Computed minimum direct gap and effective electron mass across crystals that contain tin

The table lists minimum direct gap and effective electron mass for 11 crystals that contain tin, calculated with WC in FLEUR MaX-R8.1. The crystal structures come from an earlier relaxation with r2SCAN.

| crystal | structure | minimum direct gap (eV) | electron mass (mₑ) |
|---|---|---|---|
| KSnP | P6_3mc | 0.79 | 0.131 |
| TiSnPb2O6 | P4/mmm | 2.28 | 0.289 |
| SnO2 | rutile | 0.93 | 0.181 |
| ZrSnO3 | P4mm | 2.08 | 0.347 |
| ZrSnPb2O6 | Fm-3m | 2.47 | 0.278 |
| ZrTiSn2O6 | Fm-3m | 1.72 | 0.241 |
| Sn3As4 | P-43m | 0.49 | 0.091 |
| Mg2ZrSnO6 | Fm-3m | 0.98 | 0.269 |
| SnO2 | P4_2/nmc | 1.14 | 0.153 |
| TiNiSn | half-Heusler | 1.20 | 0.764 |
| TaIrSn | half-Heusler | 1.52 | 0.276 |

Of all entries, Sn3As4 shows the smallest minimum direct gap, 0.49 eV, and ZrSnPb2O6 the largest minimum direct gap, 2.47 eV. Crystals with a larger minimum direct gap tend to have a larger effective electron mass as well. Exceptions exist, among them ZrSnPb2O6 and TiNiSn. The minimum direct gap of ZrSnPb2O6 is larger (2.47 eV versus 1.20 eV), while its effective electron mass is smaller (0.278 mₑ versus 0.764 mₑ). Some of these crystals exist only on paper. Whether each can be made lies outside what these calculations show.